Given: the transverse speed of sound, density and heat capacity at 300 K of 15 crystals that contain iron, as calculated with PET-OMAD-S in UPET 0.3.1.

```
crystal	structure	transverse speed of sound (km/s)	density (g/cm³)	isobaric heat capacity at 300 K (J/(K·mol of atoms))
NaFeAs	P4/nmm	2.50	4.96	23.3
Ti4FeRe3	Im-3m	2.53	11.79	23.1
HfFeSi	Pnma	2.93	10.27	22.4
BaFe2P2	I4/mmm	3.00	5.98	22.2
CaFe2As2	I4/mmm	3.13	6.34	23.3
TiFe	CsCl type	3.58	6.94	22.8
FeW2B2	Immm	3.58	14.60	19.8
VGaFe2	Heusler	3.71	8.58	22.6
MnFe	P4/mmm	4.12	9.13	23.3
FeSeS	Pmn2_1	4.17	6.41	21.9
FeSi	CsCl type	4.28	6.83	21.5
VAlFe2	Heusler	4.30	7.02	21.7
FeSi	P2_13	4.43	6.54	21.2
Mg2FeH6	Fm-3m	4.65	2.89	12.7
FeS2	Pa-3	4.94	5.28	20.7
```

Ti4FeRe3 and MnFe have nearly the same heat capacity at 300 K (23.1 J/(K·mol of atoms) and 23.3 J/(K·mol of atoms)), but their transverse speed of sound differs clearly: 2.53 km/s against 4.12 km/s. Where the heat capacity at 300 K is higher, the transverse speed of sound tends to be lower. MnFe breaks this tendency: its heat capacity at 300 K is higher than that of HfFeSi (23.3 J/(K·mol of atoms) against 22.4 J/(K·mol of atoms)), yet its transverse speed of sound is higher (4.12 km/s against 2.93 km/s). The tendency fails for VAlFe2 and FeW2B2 too. With 21.7 J/(K·mol of atoms) against 19.8 J/(K·mol of atoms), the heat capacity at 300 K of VAlFe2 is higher, yet its transverse speed of sound, 4.30 km/s, is higher than the 3.58 km/s found for FeW2B2.